**Computed mean nearest-neighbour distance, electron affinity and minimum direct gap of films with (110) faces**

For 7 films with (110) faces, mean nearest-neighbour distance, electron affinity and minimum direct gap were calculated with PBE in VASP and are given in the table.

```
crystal         crystal structure                     film  mean nearest-neighbour distance (Å)  electron affinity (eV)  minimum direct gap (eV)
MgO(110)                        –  10 Å, Mg at the surface                                2.065                   2.625                      2.0
GaCuS2(110)                 I-42d                    5.7 Å                                2.251                   4.418                      1.4
GaP(110)              zinc blende                   15.6 Å                                2.367                   4.132                      1.7
ScCoTe(110)          half-Heusler                   10.7 Å                                2.529                   3.387                      0.1
GaSb(110)             zinc blende                   11.0 Å                                2.678                   4.075                      0.6
AlSb(110)             zinc blende                   13.1 Å                                2.686                   4.122                      1.3
Na2Ag4Te3(110)                  –   8 Å, Ag at the surface                                2.906                   4.938                      0.4
```

A tendency showed between mean nearest-neighbour distance and minimum direct gap: as one rose, the other mostly fell. AlSb(110) and ScCoTe(110) did not fit the tendency. AlSb(110) had the larger mean nearest-neighbour distance, 2.686 Å against 2.529 Å, and still the larger minimum direct gap, 1.3 eV against 0.1 eV. In minimum direct gap, the table spanned 0.1 eV (ScCoTe(110)) to 2.0 eV (MgO(110)).